For 6 selenium interstitials in crystals that contain selenium, the table gives the gap between filled and empty levels and defect formation energy that the unnamed code yields at the PBE level.

| crystal | crystal structure | defect | gap between filled and empty levels (eV) | defect formation energy (eV) |
|---|---|---|---|---|
| Li2Se | antifluorite | Se interstitial, cell of 49 atoms | 2.15 | 1.75 |
| SrSe | rock salt | Se interstitial, cell of 33 atoms | 2.01 | 1.91 |
| Zn3Cd2SeS4 | R3m | Se interstitial, cell of 41 atoms | 0.70 | 1.88 |
| Zn2TeSe | P3m1 | Se interstitial, cell of 37 atoms | 0.63 | 1.46 |
| Cd2SeS | P3m1 | Se interstitial, cell of 37 atoms | 0.45 | 1.48 |
| Zr2Sn2SeS7 | Cm | Se interstitial, cell of 25 atoms | 0.13 | 0.59 |

- Crystals with a larger gap between filled and empty levels mostly have a higher defect formation energy as well.
- An exception is the Se interstitial in Li2Se, whose gap between filled and empty levels of 2.15 eV is larger than that of the Se interstitial in SrSe (2.01 eV), while its defect formation energy, 1.75 eV, is lower than that of the Se interstitial in SrSe, 1.91 eV.
- The defect formation energy ranges from 0.59 eV for the Se interstitial in Zr2Sn2SeS7 to 1.91 eV for the Se interstitial in SrSe.

Defect energies refer to neutral defects, with atoms exchanged with the pure elements.